Using Quantum ESPRESSO at the PBE level, we obtained the density of states near the Fermi level and surface energy of 10 films with (010) faces that contain silicon, as listed below.

| crystal | crystal structure | film | DOS within 0.2 eV of the Fermi level (states/eV per atom) | surface energy (J/m²) |
|---|---|---|---|---|
| NiPdSi2(010) | Pmn2_1 | 10.9 Å | 0.348 | 1.609 |
| NiIrSi2(010) | Pmc2_1 | 11.9 Å | 0.354 | 2.585 |
| NbWSi4(010) | Cmmm | 8.0 Å | 0.430 | 2.074 |
| W3MoSi8(010) | Immm | 11.8 Å | 0.458 | 2.453 |
| WMoSi4(010) | P2_1/m | 9.1 Å | 0.487 | 2.215 |
| PtIrSi2(010) | P2_1/m | 3.6 Å | 0.508 | 1.361 |
| CoCuSiGe(010) | Pmn2_1 | 11.3 Å | 0.599 | 1.401 |
| TiIrSi2(010) | Pmc2_1 | 14.0 Å | 0.643 | 1.525 |
| HfCo2WSi2(010) | Pmc2_1 | 7.1 Å | 0.929 | 2.700 |
| ZrHfCo4Si4(010) | C2/m | 7.5 Å | 1.047 | 2.570 |

In the present data, surface energy and density of states near the Fermi level vary largely independently of each other. Although their surface energies are almost equal, 2.585 J/m² for NiIrSi2(010) and 2.570 J/m² for ZrHfCo4Si4(010), the densities of states near the Fermi level differ markedly: 0.354 states/eV per atom against 1.047 states/eV per atom. Of the crystals in the table, 4 contain tungsten. Their mean surface energy is 2.361 J/m², whereas that of the others is 1.842 J/m².